Calculated maximum zone-centre phonon frequency without LO shift and bulk modulus of crystals that contain silicon

We consider 7 crystals that contain silicon. Their maximum zone-centre phonon frequency without LO shift and bulk modulus, given in the table, are results of PET-OMat-S calculations carried out in UPET 0.3.1.

| crystal | structure | max. phonon at Γ, no LO shift (cm⁻¹) | bulk modulus (GPa) |
|---|---|---|---|
| WSiGe | I4mm | 349.45 | 189.48 |
| NiPdSi | P6_3/mmc | 363.03 | 181.78 |
| Co3IrSi8 | C2/m | 374.60 | 162.94 |
| Pd2PtIrSi4 | Pm | 401.22 | 166.10 |
| YRhRu2Si2 | Cmmm | 433.23 | 178.88 |
| HfSi3Ge2C2 | R3m | 778.71 | 117.34 |
| Si5PbN8 | Pm | 980.71 | 149.11 |

On the whole, crystals with a higher bulk modulus have a lower maximum zone-centre phonon frequency without LO shift. One exception is YRhRu2Si2. Its bulk modulus of 178.88 GPa exceeds the 162.94 GPa of Co3IrSi8, while its maximum zone-centre phonon frequency without LO shift, at 433.23 cm⁻¹, is higher than that of Co3IrSi8, at 374.60 cm⁻¹.